Point defects in crystals that contain silicon: distance to the site's neighbours and change in volume per atom

Using UPET 0.3.1 with PET-MAD-S 1.6, we computed the distance to the site's neighbours and change in volume per atom of 13 point defects in crystals that contain silicon. The table gives the values.

| crystal | crystal structure | defect | mean distance to neighbours (Å) | change in volume (%) |
|---|---|---|---|---|
| SiGe5Sn4 | Imm2 | 25% Sb | 2.670 | 1.787 |
| Mo5SiB2 | I4/mcm | P-doped, cell of 32 atoms | 2.408 | 1.436 |
| Si2Ge3Pb | Imm2 | 6.67% As | 2.591 | 0.316 |
| Si4SnC5 | P3m1 | 6.67% N | 1.943 | -0.866 |
| Si3Sb4 | I-43d | 16.7% Ga | 2.661 | 1.315 |
| Hf3Ti4TaSi8 | Pm | 6.25% Al | 2.651 | 0.704 |
| ZrTiSi2 | Pmn2_1 | Al-doped, cell of 32 atoms | 2.691 | 0.735 |
| SiSn2Pb | P2_1/m | Sb-doped, cell of 32 atoms | 2.839 | -0.209 |
| WSi2 | I4/mmm | Mo-doped, cell of 27 atoms | 2.603 | -0.074 |
| Si3C | Imm2 | 1.85% B | 1.686 | -1.324 |
| Al2Ga2SiO8 | C2/m | Sn-doped, cell of 26 atoms | 1.967 | 2.613 |
| YNbSi4 | Amm2 | Ta-doped, cell of 30 atoms | 2.722 | -0.164 |
| SiC | R3m | 4.17% Al | 1.976 | 0.734 |

Of the crystals in the table, Sn-doped Al2Ga2SiO8 had the largest change in volume per atom (2.613 %) and Si3C with 1.85% B the smallest change in volume per atom (-1.324 %). The distance to the site's neighbours did not follow the change in volume per atom in any clear way here. The 3 crystals that contain carbon had a mean change in volume per atom of -0.485 %, the others one of 0.846 %. A similar change in volume per atom did not mean a similar distance to the site's neighbours: Al-doped ZrTiSi2 had 0.735 % and 2.691 Å, SiC with 4.17% Al had 0.734 % and 1.976 Å.